Results for point defects in crystals that contain oxygen: defect formation energy, gap between filled and empty levels and outward shift of the neighbours

The table covers 13 point defects in crystals that contain oxygen. Its columns give the defect formation energy, gap between filled and empty levels and outward shift of the neighbours. Every value comes from a calculation with r2SCAN+rVV10 in the unnamed plane-wave code.

| crystal | crystal structure | defect | defect formation energy (eV) | gap between filled and empty levels (eV) | mean outward shift of neighbours (Å) |
|---|---|---|---|---|---|
| CaSO4 | Cmcm | Ca vacancy, cell of 47 atoms | 12.3 | 0.000 | 0.07 |
| Mg2SiO4 | spinel | Mg vacancy, cell of 55 atoms | 9.1 | 0.000 | 0.08 |
| Na7Al3O8 | P-1 | Al vacancy (site 3 of 3), cell of 35 atoms | 12.2 | 0.225 | 0.30 |
| ScInO3 | R32 | In vacancy, cell of 39 atoms | 9.2 | 0.418 | 0.19 |
| Li2VAlO4 | Pmmn | V-on-Li antisite, cell of 32 atoms | 2.9 | 0.577 | 0.02 |
| LaOF | R-3m | F vacancy, cell of 23 atoms | 6.8 | 0.984 | −0.01 |
| ZrO2 | P4_2/nmc | Zr vacancy, cell of 23 atoms | 5.7 | 1.008 | 0.09 |
| ZrTiPb2O6 | P4mm | Pb vacancy, cell of 29 atoms | 4.7 | 1.052 | −0.01 |
| MgMnTeO6 | P312 | O vacancy, cell of 26 atoms | 3.3 | 1.128 | 0.05 |
| ScZn3AlO6 | R3m | O vacancy (site 6 of 6), cell of 32 atoms | 6.0 | 1.375 | −0.07 |
| Al2CuAuO4 | P-6m2 | O vacancy (next to 3 Al and 1 Cu), cell of 31 atoms | 6.2 | 1.397 | −0.09 |
| ScAlGaInO6 | R3 | Al-on-Sc antisite, cell of 40 atoms | 1.8 | 3.772 | −0.13 |
| Zr2HfTiO8 | I-42m | Hf-on-Zr antisite, cell of 48 atoms | −0.1 | 3.901 | −0.01 |

Crystals with a larger gap between filled and empty levels mostly have a lower defect formation energy. The O vacancy in Al2CuAuO4 is an exception. Its gap between filled and empty levels is larger than that of the V-on-Li antisite in Li2VAlO4, 1.397 eV against 0.577 eV. Yet its defect formation energy is higher, 6.2 eV against 2.9 eV. The defects are neutral. Their energies are for atoms exchanged with the pure elements.